This page collects calculated values of minimum direct gap and volume per atom for 10 crystals of space group C2/m. All calculations were carried out in VASP with r2SCAN.

| crystal | minimum direct gap (eV) | volume per atom (Å³) |
|---|---|---|
| Mg2SiGeO6 | 4.527 | 8.60 |
| Mg5ZnS6 | 2.766 | 17.30 |
| MgZnSiO4 | 4.076 | 10.48 |
| Ga2In2GeO8 | 2.197 | 12.51 |
| Zn2P2O7 | 5.141 | 10.74 |
| Hf2Al2O7 | 4.231 | 12.16 |
| LaAlAg2O4 | 2.045 | 14.91 |
| V2Cd2O7 | 3.036 | 14.18 |
| ZnSn2O3 | 1.990 | 16.23 |
| Mg3SnPb2Se6 | 1.123 | 24.65 |

The largest minimum direct gap in the table belongs to Zn2P2O7 (5.141 eV), and the smallest to Mg3SnPb2Se6 (1.123 eV). There is a general tendency for the minimum direct gap to decrease as the volume per atom increases, with some departures from it. Mg5ZnS6 and LaAlAg2O4 run counter to this tendency. Mg5ZnS6 has the larger volume per atom of the two, 17.30 Å³ against 14.91 Å³, but a larger minimum direct gap, 2.766 eV against 2.045 eV.

These results do not indicate whether every crystal listed can be made. Some of them exist only on paper.